Here we look at 12 crystals of space group Cm. Their volume per atom, maximum zone-centre phonon frequency without LO shift and density were calculated with MACE-MPA-0, using MACE, and are collected in the table.

\begin{tabular}{lrrr}
\hline
crystal & volume per atom (Å³) & max. phonon at Γ, no LO shift (cm⁻¹) & density (g/cm³) \\
\hline
Bi2Sb2Te5Se & 34.5 & 168.84 & 6.628 \\
Ta3Nb2P5 & 15.5 & 261.89 & 9.476 \\
NbSn3Se2S6 & 24.5 & 310.55 & 4.509 \\
GaIn2As2P & 26.6 & 322.62 & 4.989 \\
Co3Ni3As4P2 & 13.4 & 364.28 & 7.361 \\
Si7Ge5 & 21.5 & 399.40 & 3.602 \\
GaIn4Sb4N & 29.6 & 474.20 & 5.782 \\
MgCu5O6 & 11.7 & 526.16 & 5.170 \\
Cr7MoN8 & 8.5 & 533.17 & 6.995 \\
Hf2Ti2NbN5 & 10.8 & 553.65 & 9.473 \\
Si3Sn2C5 & 12.6 & 747.54 & 5.027 \\
ScGaBN3 & 10.3 & 797.48 & 4.513 \\
\hline
\end{tabular}

Crystals with a higher maximum zone-centre phonon frequency without LO shift mostly have a smaller volume per atom. A case that runs against it is GaIn4Sb4N, whose maximum zone-centre phonon frequency without LO shift of 474.20 cm⁻¹ exceeds the 261.89 cm⁻¹ of Ta3Nb2P5, while its volume per atom of 29.6 Å³ is larger than the value for Ta3Nb2P5, 15.5 Å³. In this set, no crystal has a maximum zone-centre phonon frequency without LO shift above that of ScGaBN3 (797.48 cm⁻¹), and none has one below that of Bi2Sb2Te5Se (168.84 cm⁻¹). Splitting the table helps: the 4 crystals that contain nitrogen average 589.62 cm⁻¹ in maximum zone-centre phonon frequency without LO shift, while the others average 387.66 cm⁻¹.